# Films that contain zinc: mean nearest-neighbour distance and surface energy

This memo covers 9 films that contain zinc. Their mean nearest-neighbour distance and surface energy were calculated with UPET using PET-MAD-S 1.6+D3(BJ), and the results are tabulated below.

```
crystal,crystal structure,film,mean nearest-neighbour distance (Å),surface energy (J/m²)
ZnGeN2(100),Pna2_1,5.4 Å,1.793,1.87
ZnS(11-20),P6_3mc,3.8 Å,2.246,0.58
Zn3SeS2(100),Imm2,9.6 Å,2.302,0.66
ZnBe3Cd2Te3Se3(10-10),P31m,12.2 Å,2.338,0.46
Zn2TeSe(11-20),R3m,8.4 Å,2.452,0.48
ZnIn2Se4(101),I-42m,10.2 Å,2.471,0.65
ZnHgTeSe(11-20),R3m,8.6 Å,2.542,0.27
Na4ZnCdS4(001),I222,5.4 Å,2.569,0.45
ZnTe(110),zinc blende,19.7 Å,2.609,0.48
```

A larger mean nearest-neighbour distance tends to go with a lower surface energy, although not in every case. This does not hold for every pair. ZnIn2Se4(101) has the larger mean nearest-neighbour distance (2.471 Å against 2.338 Å for ZnBe3Cd2Te3Se3(10-10)), yet its surface energy is higher: 0.65 J/m² against 0.46 J/m². Another departure from the trend is seen with ZnTe(110) and ZnHgTeSe(11-20). The mean nearest-neighbour distance of ZnTe(110) is larger than that of ZnHgTeSe(11-20) (2.609 Å against 2.542 Å), but the surface energy of ZnTe(110) is higher, at 0.48 J/m² compared with 0.27 J/m².